Below are 11 crystals of space group R-3c. Their maximum atomic spin moment, volume per atom and formation energy were computed at the PBE+U level with VASP. The calculations do not produce the mean atomic mass. That value is fixed by the composition of each crystal.

| crystal | max. spin moment of an atom (μB) | volume per atom (Å³) | mean atomic mass (u) | formation energy (eV/atom) |
|---|---|---|---|---|
| EuAlAu3Ge6 | 6.7 | 20.5 | 109.60 | −0.16 |
| Ba3GdInS6 | 6.9 | 27.3 | 79.67 | −2.07 |
| BaHfCo2O6 | 3.0 | 15.8 | 52.97 | −2.42 |
| BaHfFe2O6 | 4.2 | 15.6 | 52.35 | −2.70 |
| Ba3LiVO6 | 0.0 | 15.5 | 51.44 | −2.81 |
| Cd3FeCoO6 | 4.2 | 12.7 | 49.82 | −1.34 |
| Sr3CrInO6 | 2.9 | 14.3 | 47.79 | −2.75 |
| Sr3YNiO6 | 1.5 | 14.4 | 46.04 | −2.85 |
| Ca3LuNiO6 | 1.4 | 12.4 | 40.90 | −2.94 |
| Ca3VRhO6 | 1.9 | 12.2 | 33.64 | −2.64 |
| Ca3YFeO6 | 4.2 | 13.1 | 32.82 | −3.04 |

Of all the crystals, Ba3GdInS6 has the largest volume per atom, with 27.3 Å³. At the other end stands Ca3VRhO6, with 12.2 Å³. There is a general trend between the volume per atom and the mean atomic mass. It is not strict, but a larger volume per atom mostly means a higher mean atomic mass. Sr3YNiO6 and Cd3FeCoO6 run against this tendency. Although Sr3YNiO6 has the larger volume per atom (14.4 Å³, compared with 12.7 Å³ for Cd3FeCoO6), its mean atomic mass of 46.04 u is lower than the 49.82 u of Cd3FeCoO6. The mean volume per atom depends on the group. It is 12.6 Å³ for the 3 crystals that contain calcium. It is 17.0 Å³ for those that do not.